We calculated the density and mean nearest-neighbour distance of 11 crystals that contain scandium with SevenNet-0+D3(BJ). The calculations used SevenNet. The table gives the results. Mean atomic masses are taken from the formula alone.

| crystal | structure | density (g/cm³) | mean atomic mass (u) | mean nearest-neighbour distance (Å) |
|---|---|---|---|---|
| ScNbO4 | P-4m2 | 5.3 | 33.6 | 2.05 |
| Sc3InN4 | I4/mmm | 5.5 | 38.2 | 2.24 |
| ScVO4 | I4_1/a | 4.2 | 26.6 | 1.83 |
| Sc2TiSiO7 | Cm | 3.4 | 25.3 | 1.78 |
| Sc2ZnSiO6 | P2_1/c | 4.8 | 27.9 | 1.87 |
| YScAl2O6 | I-42m | 4.8 | 28.4 | 1.95 |
| ScPb2BiO6 | Amm2 | 8.5 | 76.4 | 2.15 |
| ScGaIn2O6 | R3 | 6.1 | 44.0 | 2.04 |
| KScTi2O6 | Amm2 | 3.9 | 27.6 | 1.97 |
| YSc3O6 | R3 | 4.2 | 32.0 | 2.10 |
| SrLaScO4 | I4mm | 5.5 | 47.9 | 2.15 |

In most cases, a higher mean atomic mass goes with a higher density. YSc3O6 and Sc2ZnSiO6 go against this trend. The mean atomic mass of YSc3O6 is higher (32.0 u against 27.9 u). Yet its density is lower: 4.2 g/cm³ against 4.8 g/cm³. The volume per atom of YSc3O6 is 12.7 Å³, compared with 9.8 Å³ for Sc2ZnSiO6. This outweighs the heavier atoms of YSc3O6, so YSc3O6 is the less dense of the two.